Crystals of two elements compared by density, volume per atom and formation energy

All values in the table are calculated. They cover the density, volume per atom and formation energy of 10 crystals of two elements and come from LDA runs in CP2K.

```
crystal  structure  density (g/cm³)  volume per atom (Å³)  formation energy (eV/atom)
Ge5C3         Pmm2              6.1                13.541                      0.5262
SiC      NiAs type              4.1                 8.111                      0.5187
Cd3P2        Pn-3m              5.8                22.897                      0.2218
SiGe7       Pmn2_1              5.2                21.473                      0.0253
SnSe2     P6_3/mmc              6.5                23.679                     -0.1286
NiGe         P2_13              8.9                12.197                     -0.1344
LaCd4       I4/mmm              8.1                24.214                     -0.2729
ZrTe2     P6_3/mmc              6.5                29.429                     -0.8193
BiF3      P6_3/mmc              8.8                12.597                     -2.4790
TiO2        P3_121              2.3                19.090                     -3.1721
```

The largest volume per atom belongs to ZrTe2 (29.429 Å³), the smallest volume per atom to SiC (8.111 Å³). Knowing the formation energy of a crystal here says little about its volume per atom.